**Volume per atom, effective electron mass and band gap for a set of crystals that contain zinc**

The 12 crystals that contain zinc in the table are listed with their volume per atom, effective electron mass and band gap. These were obtained from calculations with r2SCAN in VASP.

| crystal | structure | volume per atom (Å³) | electron mass (mₑ) | band gap (eV) |
|---|---|---|---|---|
| Mg4ZnSnO6 | P-3m1 | 10.32 | 0.64 | 0.5 |
| Mg5ZnS6 | C2/m | 17.30 | 0.42 | 2.4 |
| ZrZnAl2N4 | Pm | 12.00 | 0.36 | 2.9 |
| Sr3ZnO4 | Cmmm | 15.62 | 0.33 | 2.5 |
| MgZnGeO4 | Cm | 11.85 | 0.32 | 2.0 |
| CaZn2O3 | I-4m2 | 13.52 | 0.29 | 1.9 |
| Mg3ZnSe4 | P-43m | 25.31 | 0.20 | 2.8 |
| Zn4CdSe2S3 | R3m | 21.96 | 0.16 | 1.8 |
| ZnIn2Se4 | I-42m | 27.56 | 0.14 | 1.3 |
| MgZn2CdTe2Se2 | Cmm2 | 28.14 | 0.14 | 1.4 |
| Zn2Cd2TeSeS2 | Amm2 | 25.38 | 0.13 | 1.1 |
| ZnSnAsP | I2_12_12_1 | 23.89 | 0.06 | 0.8 |

A larger effective electron mass generally goes with a smaller volume per atom. An exception: Mg5ZnS6, with a larger effective electron mass than MgZnGeO4 (0.42 mₑ against 0.32 mₑ), has a volume per atom of 17.30 Å³, which is larger than the 11.85 Å³ of MgZnGeO4. The same deviation also occurs for ZnIn2Se4 and ZnSnAsP. With 0.14 mₑ, ZnIn2Se4 has the larger effective electron mass of the two (ZnSnAsP: 0.06 mₑ), yet its volume per atom of 27.56 Å³ is larger than the 23.89 Å³ of ZnSnAsP. Highest value of effective electron mass: Mg4ZnSnO6, 0.64 mₑ. Lowest value: ZnSnAsP, 0.06 mₑ.